The table gives minimum direct gap and effective electron mass of 15 crystals that contain magnesium. These are calculated values, obtained with PBE in GPAW 26.7.0. All geometries come from a prior relaxation with PBEsol. Unlike the other columns, mean atomic mass is not a calculated value. It is set by the formula.

```
crystal      structure  mean atomic mass (u)  minimum direct gap (eV)  electron mass (mₑ)
CaMgC2O6           R-3                    18                     5.51               2.121
K2MgH2F2        I4/mmm                    20                     4.86               0.702
MgZnSi2O6           R3                    24                     4.79               0.387
Mg2TiGeO6           R3                    27                     3.37               1.404
MgAs2O6       P4_2/mnm                    30                     0.74               0.274
MgZnGe2O6           R3                    33                     3.16               0.283
MgZn2O3             R3                    34                     1.54               0.233
MgGeP2           I-42d                    40                     1.43               0.362
MgZnSn2O6           R3                    42                     2.15               0.245
MgZnSe2           R-3m                    62                     0.69               0.218
MgZn2Se3          Imm2                    65                     1.74               0.133
Mg3Zn2CdSe6       P31m                    66                     1.59               0.131
MgIr2O4         spinel                    68                     1.14               0.543
MgCdHgS3          P3m1                    72                     0.79               0.112
MgCd3Se2S2        Cmm2                    73                     1.29               0.134
```

- CaMgC2O6 has the largest effective electron mass in the table, at 2.121 mₑ. MgCdHgS3 has the smallest, at 0.112 mₑ.
- Crystals with a higher mean atomic mass mostly have a smaller effective electron mass.
- MgIr2O4 and MgZn2O3 do not fit. With 68 u against 34 u, MgIr2O4 has the higher mean atomic mass. Its effective electron mass, 0.543 mₑ, is nonetheless larger than that of MgZn2O3, 0.233 mₑ.
- Going down the group, with all else fixed, the effective electron mass drops steadily: MgZnSi2O6 0.387 mₑ, MgZnGe2O6 0.283 mₑ, MgZnSn2O6 0.245 mₑ.